Calculations with PBE+D3, performed in GPAW, provide the effective electron mass and band gap of the 11 crystals that contain aluminium gathered in the following table. Structural relaxation had been carried out beforehand with PBE, and these structures were used without change. The mean atomic mass listed in the table follows from the formula alone and was not computed.

```
crystal	electron mass (mₑ)	band gap (eV)	mean atomic mass (u)
Ga3AlN4 (Pm)	0.20	2.31	36.52
AlGa2InO6 (R3)	0.23	2.38	37.72
Al2Ga3InN6 (P3m1)	0.19	1.07	38.50
AlIn3O6 (Cm)	0.18	0.96	46.74
AlGa3In2P6 (C2)	0.10	1.36	54.30
Al4GaInAs4P2 (Pmm2)	0.11	1.35	54.51
AlGa3In2AsP5 (P1)	0.09	1.14	57.97
AlGaIn6P8 (P1)	0.08	0.76	64.59
AlGa3In2As3P3 (P1)	0.06	0.74	65.29
AlGa3In2As5P (P1)	0.03	0.33	72.61
Al3Ga2InSb6 (C2)	0.03	0.38	88.81
```

The 6 crystals that contain phosphorus have a mean effective electron mass of 0.08 mₑ, compared with 0.17 mₑ for the rest. On the whole, the mean atomic mass is lower where the effective electron mass is larger, although the trend is not strict. An example of an exception is provided by AlGa2InO6 and Ga3AlN4. The effective electron mass is larger for AlGa2InO6 (0.23 mₑ) than for Ga3AlN4 (0.20 mₑ), but the mean atomic mass is higher for AlGa2InO6, at 37.72 u against 36.52 u.

One should expect band gaps obtained with PBE+D3 to be smaller, in most cases, than measured band gaps.